Using VASP at the PBEsol level, we calculated the product of resistivity and mean free path, Drude plasma energy and entropy at 298 K of 7 crystals that contain nickel. The values are listed below.

```
crystal            resistivity × mean free path (×10⁻¹⁶ Ω m²)  Drude plasma energy (eV)  entropy at 298 K (J/(K·mol of atoms))
CdNi3C (Pm-3m)                                         11.677                     3.436                                  28.84
ZrNi (Cmcm)                                            14.192                     3.704                                  34.59
TiAlNi2 (Heusler)                                       8.943                     4.242                                  29.17
ScNi2Si2 (I4/mmm)                                       8.917                     5.107                                  24.30
ZrNi2Si2 (I4/mmm)                                       9.533                     5.265                                  24.45
NiSe (NiAs type)                                        8.428                     5.335                                  36.17
MgInNi2 (Heusler)                                       7.495                     6.638                                  33.03
```

NiSe has the highest entropy at 298 K in the table, at 36.17 J/(K·mol of atoms), whereas the lowest entropy at 298 K belongs to ScNi2Si2, at 24.30 J/(K·mol of atoms). For this set of crystals, the entropy at 298 K neither rises nor falls consistently with the Drude plasma energy.